### Crystals of two elements and their calculated Drude plasma energy, elastic constant C12 and product of resistivity and mean free path

Let's start with the table. It holds the Drude plasma energy, elastic constant C12 and product of resistivity and mean free path of 8 crystals of two elements, all computed with LDA in VASP 6.6.1.

\begin{tabular}{lrrr}
\hline
crystal & Drude plasma energy (eV) & C12 (GPa) & resistivity × mean free path (×10⁻¹⁶ Ω m²) \\
\hline
LaS (rock salt) & 6.0 & 25.4 & 10.8 \\
MgSc (CsCl type) & 4.2 & 48.4 & 9.8 \\
ScCd (CsCl type) & 4.1 & 74.6 & 11.0 \\
WP (WC type) & 6.1 & 149.3 & 10.2 \\
AlCo (CsCl type) & 4.2 & 150.3 & 16.1 \\
AlNi (CsCl type) & 7.4 & 158.2 & 7.1 \\
TaNb (CsCl type) & 9.5 & 164.4 & 3.9 \\
AlRu (CsCl type) & 8.0 & 171.1 & 5.5 \\
\hline
\end{tabular}

- Roughly speaking, the crystals that have the higher elastic constant C12 are also the ones with the higher Drude plasma energy, though there are exceptions.
- ScCd and LaS go against the trend. ScCd has the higher elastic constant C12 of the two (74.6 GPa versus 25.4 GPa), but its Drude plasma energy of 4.1 eV is lower than the 6.0 eV we get for LaS.
- A quick split helps here: the 3 crystals that contain aluminium come to 159.9 GPa in mean elastic constant C12, the others to 92.4 GPa.